**Calculation results for crystals of two elements, transverse speed of sound and formation energy**

This table holds calculated transverse speed of sound and formation energy for 14 crystals of two elements. The method was r2SCAN+rVV10, run in VASP. The mean atomic mass was worked out from the formula. The calculations did not produce it.

```
crystal    structure  mean atomic mass (u)  transverse speed of sound (km/s)  formation energy (eV/atom)
SnSb       rock salt                   120                             2.117                     -0.0007
SiGe     zinc blende                    50                             4.021                      0.0153
GeSe       rock salt                    76                             2.935                     -0.1732
MnPt3     Cu3Au type                   160                             2.378                     -0.5224
BP          wurtzite                    21                             7.671                     -0.4901
TiN        rock salt                    31                             6.128                     -2.0611
GeC      zinc blende                    42                             5.218                      0.2996
LiCl       rock salt                    21                             3.490                     -2.1178
WO3           P4/nmm                    58                             3.810                     -2.2744
SnS        rock salt                    75                             2.558                     -0.4773
PbSe       rock salt                   143                             1.947                     -0.6767
ZrC        rock salt                    52                             5.154                     -1.0821
CO         rock salt                    14                             6.564                      2.3508
CdS        rock salt                    72                             2.594                     -0.7713
```

Where the mean atomic mass is higher, the transverse speed of sound is mostly lower. Check ZrC and LiCl for yourself. ZrC has the higher mean atomic mass (52 u, against 21 u for LiCl), yet its transverse speed of sound (5.154 km/s) is higher than that of LiCl (3.490 km/s).